### Calculated maximum atomic spin moments for crystals that contain bismuth

For 14 crystals that contain bismuth, the maximum atomic spin moments were calculated with PBE in CP2K. The results are listed in the table below. The structures were not relaxed with the method used here but were obtained earlier with PBEsol. The mean atomic masses are determined by the formulas, not by the calculations.

```
crystal	structure	mean atomic mass (u)	max. spin moment of an atom (μB)
TiNiBi2Te6	R3	129.0	0.000
CaRuPbBiO6	F-43m	65.3	0.000
V2AuBiO6	Pmm2	60.4	0.818
Sc2RuBiO6	R3	49.6	0.830
AlRuBi2O6	R-3	64.2	0.858
VAl2BiO6	R3	41.0	2.132
SrFe2Bi2	I4/mmm	123.5	2.615
MnNiBi2O6	R3	62.8	3.009
CrBiO3	R32	61.8	3.031
MnCrBiP	P3m1	86.7	3.057
BiFeO3	R3c	62.6	3.879
BaMnBiP	I4/mmm	108.1	4.018
MgMnBi	half-Heusler	96.1	4.136
Al2FeBiO6	R3	41.5	4.164
```

In this set of crystals, maximum atomic spin moment and mean atomic mass appear to be unrelated. Averaged over the 3 crystals that contain ruthenium, the maximum atomic spin moment is 0.563 μB, compared with 2.805 μB for the rest. Compare MgMnBi and Al2FeBiO6. Their maximum atomic spin moments, 4.136 μB and 4.164 μB, are close, while their mean atomic masses, 96.1 u and 41.5 u, differ markedly.